## Calculated density, volume per atom and Young's modulus for crystals of space group Pm-3m

Below are the density, volume per atom and Young's modulus of 14 crystals of space group Pm-3m. All values were calculated with PBEsol using VASP.

| crystal | density (g/cm³) | volume per atom (Å³) | Young's modulus (GPa) |
|---|---|---|---|
| Al8Pt3Ru5 | 10.14 | 13.37 | 310 |
| NbCo2Ag | 9.80 | 13.50 | 154 |
| Lu3MgO | 9.32 | 20.15 | 138 |
| Lu3TiH8 | 8.65 | 9.29 | 169 |
| Sb | 7.03 | 28.75 | 63 |
| Zn3SnTe4 | 6.91 | 24.81 | 76 |
| Cr3AlN | 6.04 | 10.83 | 306 |
| Ca3PbS4 | 4.05 | 23.36 | 93 |
| CaMg3O4 | 3.45 | 10.64 | 255 |
| Cs3RbCl4 | 3.26 | 39.80 | 18 |
| Ca4SeS3 | 3.01 | 23.17 | 97 |
| K4I3F | 2.93 | 39.33 | 18 |
| Na4BrF3 | 2.80 | 16.94 | 51 |
| K3SF | 2.24 | 24.96 | 40 |

The volume per atom barely separates Al8Pt3Ru5 from NbCo2Ag, at 13.37 Å³ and 13.50 Å³, while the Young's modulus does, at 310 GPa and 154 GPa. On the whole, the Young's modulus goes down as the volume per atom goes up, although some crystals may not fit the trend. Compare Al8Pt3Ru5 with Lu3TiH8. The volume per atom is larger for Al8Pt3Ru5 (13.37 Å³ against 9.29 Å³), but the Young's modulus of Al8Pt3Ru5 is higher (310 GPa against 169 GPa). Na4BrF3 and Ca3PbS4 break the tendency too, since Ca3PbS4 reaches the larger volume per atom (23.36 Å³ against 16.94 Å³) but ends up with the higher Young's modulus (93 GPa against 51 GPa). The mean Young's modulus is 36 GPa among the 3 crystals that contain fluorine and 153 GPa among those that don't.